For each of 10 films with (001) faces, the ionisation energy and band gap were calculated with LDA using CP2K 2026.2 and are given in the table below. The crystal structures were relaxed beforehand with a different method, PBEsol.

```
crystal          crystal structure    film  ionisation energy (eV)  band gap (eV)
SnTe(001)                rock salt   9.4 Å                   4.448           0.23
Sc2InN3(001)                  Immm  14.4 Å                   4.066           0.28
NaScSi2O6(001)                C2/c   7.7 Å                   5.841           1.66
SnTe2(001)                    Pa-3   7.5 Å                   4.592           0.55
Na3PS4(001)                  I-43m  17.3 Å                   5.784           2.13
ZrO2(001)                   P2_1/c   7.8 Å                   7.530           3.71
Sc2AlN3(001)                  Immm  18.3 Å                   3.666           0.54
Al2Ga2SiO8(001)               C2/m  22.3 Å                   7.010           1.73
TiGe2O6(001)                    C2  17.3 Å                   8.496           3.81
SiGeO4(001)                   P2_1  14.0 Å                   8.199           2.57
```

The ionisation energy and the band gap tend to rise together. Where the ionisation energy is higher, the band gap is mostly larger. SnTe(001) departs from the tendency relative to Sc2AlN3(001): a higher ionisation energy (4.448 eV against 3.666 eV) with a smaller band gap (0.23 eV against 0.54 eV).